### Maximum atomic spin moments for a set of crystals of space group Cmcm that contain oxygen

The table below lists the maximum atomic spin moments of 7 crystals of space group Cmcm that contain oxygen, as calculated with PBE in CP2K 2026.2. The crystal structures used here had previously been relaxed with r2SCAN. The column of mean atomic masses is derived from the formulas and not from the calculations.

```
crystal  max. spin moment of an atom (μB)  mean atomic mass (u)
CrNiO4                               1.48                  29.1
CrSbO4                               2.95                  39.6
CrPO4                                3.01                  24.5
CrAsO4                               2.99                  31.8
NbCrO4                               2.96                  34.8
NaV2O5                               0.62                  25.6
VCrO4                                2.91                  27.8
```

Among these crystals, CrPO4 has the largest maximum atomic spin moment and NaV2O5 the smallest. No consistent connection between the maximum atomic spin moment and the mean atomic mass can be discerned in these data. Consider the series CrPO4 3.01 μB, CrAsO4 2.99 μB, CrSbO4 2.95 μB. Only one element is exchanged, moving down a group, and the maximum atomic spin moment decreases with every step. With maximum atomic spin moments of 2.95 μB and 2.91 μB, CrSbO4 and VCrO4 are almost alike in this respect, yet the mean atomic mass is 39.6 u for the one and 27.8 u for the other.